The table lists the outward shift of the neighbours and maximum shift of a host atom of 9 point defects in crystals that contain silicon, calculated with MACE-MPA-0 in MACE.

| crystal | crystal structure | defect | mean outward shift of neighbours (Å) | max. shift of a host atom (Å) |
|---|---|---|---|---|
| Si3Ge3Sn2 | Pm | Ge-on-Si antisite (next to 1 Ge and 3 Sn), cell of 32 atoms | 0.05 | 0.056 |
| SiGe2SnO8 | P2 | Si-on-Ge antisite (site 1 of 2), cell of 24 atoms | -0.08 | 0.095 |
| LuTiSi | P4/nmm | Si-on-Ti antisite, cell of 24 atoms | -0.03 | 0.157 |
| LaNbSi2O8 | I-4m2 | Nb-on-Si antisite (site 1 of 2), cell of 36 atoms | 0.18 | 0.183 |
| CoNiSiGe | Pmn2_1 | Si-on-Ni antisite, cell of 32 atoms | 0.02 | 0.207 |
| Li4SiO4 | P-1 | O vacancy (site 3 of 4), cell of 53 atoms | -0.12 | 0.273 |
| Hf2SiSnO8 | Cmm2 | O vacancy (site 4 of 4), cell of 23 atoms | 0.02 | 0.344 |
| TiSiN2O | P2_1 | Ti vacancy, cell of 29 atoms | 0.33 | 0.774 |
| Si6SnPb | R3m | Sn vacancy, cell of 31 atoms | -0.46 | 1.258 |

The Sn vacancy in Si6SnPb has the largest maximum shift of a host atom in the table, 1.258 Å. The smallest value, 0.056 Å, belongs to the Ge-on-Si antisite in Si3Ge3Sn2. No clear relation between the maximum shift of a host atom and the outward shift of the neighbours is apparent in the table. The 3 crystals that contain germanium have a mean maximum shift of a host atom of 0.119 Å, the others a mean of 0.498 Å.